Calculated work function and density of states near the Fermi level of films that contain silicon

Here we list 13 films that contain silicon together with their work function and density of states near the Fermi level. The values are results of optB86b-vdW calculations that we run in VASP. We take the structures from an earlier relaxation with r2SCAN.

```
crystal          crystal structure    film  work function (eV)  DOS within 0.2 eV of the Fermi level (states/eV per atom)
NiSi(100)                     Pmmn  17.7 Å                 5.0                                                        0.3
PdPtSiGe(100)               Pmn2_1   7.2 Å                 4.8                                                        0.4
ThCoSi3(100)                  I4mm  12.4 Å                 4.1                                                        0.4
Co2PdSi6(10-10)              P-3m1   6.5 Å                 5.1                                                        0.5
WSiGe(100)                    I4mm   4.9 Å                 4.9                                                        0.5
Nb2MoSi6(001)                 C222  19.6 Å                 4.1                                                        0.5
TiTaSi4(100)                  Amm2   8.8 Å                 4.7                                                        0.5
CoSi2(111)                fluorite  12.3 Å                 5.1                                                        0.5
PtIrSiGe(010)               Pmn2_1  11.0 Å                 4.9                                                        0.6
HfTiSi2(010)                P2_1/m   7.4 Å                 4.0                                                        0.6
CoPtSiGe(100)               Pmn2_1   5.2 Å                 4.9                                                        0.6
HfSi(001)                     Pnma  10.4 Å                 4.2                                                        0.6
CoIrSiGe(001)                 P2_1  14.1 Å                 4.9                                                        0.6
```

Sorting by work function does not bring the density of states near the Fermi level values into any clear order.